Elemental crystals, density and mean nearest-neighbour distance

The table below lists density and mean nearest-neighbour distance for 17 elemental crystals, all calculated with TM in VASP.

<table>
<tr><th>crystal</th><th>density (g/cm³)</th><th>mean nearest-neighbour distance (Å)</th></tr>
<tr><td>C (diamond)</td><td>3.6</td><td>1.5389</td></tr>
<tr><td>Si (diamond)</td><td>2.4</td><td>2.3434</td></tr>
<tr><td>Co (hcp)</td><td>9.4</td><td>2.4470</td></tr>
<tr><td>Mn (fcc)</td><td>8.6</td><td>2.4629</td></tr>
<tr><td>Cu (fcc)</td><td>9.4</td><td>2.5166</td></tr>
<tr><td>Cu (P6_3/mmc)</td><td>9.3</td><td>2.5172</td></tr>
<tr><td>Cu (hcp)</td><td>9.3</td><td>2.5193</td></tr>
<tr><td>Ru (hcp)</td><td>12.4</td><td>2.6446</td></tr>
<tr><td>Rh (fcc)</td><td>12.4</td><td>2.6875</td></tr>
<tr><td>Ir (R-3m)</td><td>22.6</td><td>2.7003</td></tr>
<tr><td>W (bcc)</td><td>19.2</td><td>2.7425</td></tr>
<tr><td>Nb (Fddd)</td><td>8.5</td><td>2.7515</td></tr>
<tr><td>Sn (diamond)</td><td>5.7</td><td>2.8150</td></tr>
<tr><td>Nb (bcc)</td><td>8.7</td><td>2.8483</td></tr>
<tr><td>Sn (I4_1/amd)</td><td>7.5</td><td>2.9931</td></tr>
<tr><td>In (I4/mmm)</td><td>7.6</td><td>3.1945</td></tr>
<tr><td>In (hcp)</td><td>7.6</td><td>3.2496</td></tr>
</table>

The mean nearest-neighbour distance of In (hcp) is largest in the table at 3.2496 Å, while that of C is smallest at 1.5389 Å. There is no obvious pattern linking density to mean nearest-neighbour distance among these crystals. W and Nb (Fddd) have nearly the same mean nearest-neighbour distance (2.7425 Å and 2.7515 Å) but clearly different densities: 19.2 g/cm³ and 8.5 g/cm³.